The table holds 12 crystals that contain yttrium. It lists their Poisson's ratio, shear modulus and minimum optical phonon frequency. UPET 0.3.1 was used to compute these with PET-OMat-S.

```
crystal       structure  Poisson's ratio  shear modulus (GPa)  min. optical phonon at Γ (cm⁻¹)
YAl2GaN4          P-42m           0.3319                   58                              162
YGaN2             P-4m2           0.3684                   35                              161
YNiBi      half-Heusler           0.2388                   52                              143
YSc4Al2N7            Cm           0.1924                  116                              137
YAl2GaN4             Cm           0.3173                   61                              127
YSc4N5           I4/mmm           0.1928                  140                              126
YSc2In2N5          C2/m           0.2565                   96                              111
YV3Mn3Ge6          P6mm           0.2097                   98                              105
ErYInCd           F-43m           0.3222                   23                               97
NaYInAg            P4mm           0.2472                   12                               72
Y3Sc2InN6          P2/m           0.2250                  108                               57
YCoGe5           P4/mmm           0.3564                   26                              -61
```

- The shear modulus mostly falls as the Poisson's ratio grows. A few crystals may break this pattern.
- YAl2GaN4 (P-42m) and NaYInAg go against this tendency. YAl2GaN4 (P-42m) has the higher Poisson's ratio, 0.3319 against 0.2472. Yet its shear modulus is higher, 58 GPa against 12 GPa.
- Of all crystals here, YGaN2 has the highest Poisson's ratio. Its value is 0.3684. The lowest Poisson's ratio is that of YSc4Al2N7, at 0.1924.

Read each negative frequency in the table as an imaginary one. Imaginary frequencies indicate that this arrangement of atoms is not stable.